# Volume per atom, maximum atomic spin moment and formation energy for crystals of space group I4/mcm

Below you will find 18 crystals of space group I4/mcm, each with its volume per atom, maximum atomic spin moment and formation energy. These numbers were calculated, not measured: the method is PBE+U, and the program is VASP 6.6.1.

| crystal | volume per atom (Å³) | max. spin moment of an atom (μB) | formation energy (eV/atom) |
|---|---|---|---|
| Sr3VO4F | 15.3 | 1.82 | -3.09 |
| Rb4NiCuF8 | 17.5 | 1.85 | -2.63 |
| Ba2SrCrO5 | 17.1 | 1.94 | -2.75 |
| BaSr2MnO5 | 15.9 | 2.88 | -2.71 |
| Cs4CrCuF8 | 20.6 | 3.67 | -2.74 |
| CaFe2B2O6 | 12.5 | 3.74 | -2.44 |
| SrFe2B2O6 | 13.5 | 3.74 | -2.48 |
| BaFe2B2O6 | 14.7 | 3.74 | -2.49 |
| Na4FeCuF8 | 14.1 | 3.80 | -2.60 |
| MnInF4 | 16.2 | 3.87 | -2.49 |
| BaMn2B2O6 | 14.8 | 4.60 | -2.62 |
| Rb4MnCuF8 | 18.4 | 4.68 | -2.77 |
| Cs4MnCuF8 | 20.7 | 4.68 | -2.76 |
| EuCo9Ge4 | 13.3 | 6.71 | -0.20 |
| La4EuZn2Bi | 31.6 | 6.76 | -0.42 |
| GdCd2Ni4 | 16.6 | 6.92 | -0.11 |
| GdIn4Co9 | 15.4 | 6.99 | 0.07 |
| Gd5Cu2Hg | 26.3 | 7.12 | -0.20 |

- The largest maximum atomic spin moment belongs to Gd5Cu2Hg (7.12 μB), and the smallest to Sr3VO4F (1.82 μB).
- Crystals with a larger maximum atomic spin moment mostly have a higher formation energy as well.
- The trend is not followed by Rb4MnCuF8 and CaFe2B2O6. The maximum atomic spin moment of Rb4MnCuF8 is larger (4.68 μB, against 3.74 μB for CaFe2B2O6), while the formation energy of Rb4MnCuF8, at -2.77 eV/atom, is lower than the -2.44 eV/atom of CaFe2B2O6.
- We can split the table into two groups: 3 crystals that contain gadolinium, with a mean maximum atomic spin moment of 7.01 μB, and the rest, with a mean of 3.90 μB.